The band gap, density and volume per atom in this table rest on calculations with r2SCAN in the unnamed plane-wave code and cover 8 crystals of three elements. Unlike the other columns, the mean atomic mass follows directly from the formula, not from the calculations.

| crystal | band gap (eV) | density (g/cm³) | volume per atom (Å³) | mean atomic mass (u) |
|---|---|---|---|---|
| Sr3MgO4 (Pm-3m) | 2.77 | 4.6 | 15.677 | 43.90 |
| MoGeC2 (R3m) | 0.00 | 6.4 | 12.492 | 48.15 |
| Hf4WSi5 (R-3m) | 0.00 | 9.4 | 18.315 | 103.82 |
| HfTi3O8 (Amm2) | 3.29 | 5.6 | 11.075 | 37.51 |
| Ta2Al5Rh (P4/mmm) | 0.00 | 8.0 | 15.585 | 74.97 |
| ScIn3N4 (R3m) | 0.70 | 6.0 | 15.295 | 55.68 |
| Ba2GeO4 (Pnma) | 5.00 | 5.8 | 16.947 | 58.76 |
| TiC3O8 (C2) | 2.99 | 3.3 | 8.854 | 17.66 |

Averaged over the 4 crystals that contain oxygen, the band gap is 3.51 eV. The remaining crystals average 0.17 eV. The band gap and the density mostly run in opposite directions: a larger band gap usually comes with a lower density. Compared with Sr3MgO4, Ba2GeO4 has a larger band gap (5.00 eV against 2.77 eV) and still a density that is higher (5.8 g/cm³ against 4.6 g/cm³).